**Volume per atom, formation energy and net spin moment per atom across a set of crystals that contain germanium**

The table below lists the volume per atom, formation energy and net spin moment per atom of 7 crystals that contain germanium, which I calculated with PBE in VASP.

```
crystal              volume per atom (Å³)  formation energy (eV/atom)  net moment per atom (μB)
YCr2Ge (Ama2)                        16.8                      −0.060                     0.001
Fe5GeB2 (I4/mcm)                     10.2                      −0.240                     1.130
GaNi4Ge3 (Pmc2_1)                    13.7                      −0.306                     0.000
Zr18Ni2SiGe3 (Pmmm)                  20.1                      −0.291                     0.000
V6Pd16Ge7 (I-42m)                    15.6                      −0.300                     0.000
Hf6Mn16Si6Ge (R3m)                   13.5                      −0.446                     0.295
YFeGe3 (Cmmm)                        18.6                      −0.432                     0.000
```

I could not see any clear link between the formation energy and the net spin moment per atom in these results. In terms of formation energy, YCr2Ge was at the top with −0.060 eV/atom and Hf6Mn16Si6Ge at the bottom with −0.446 eV/atom.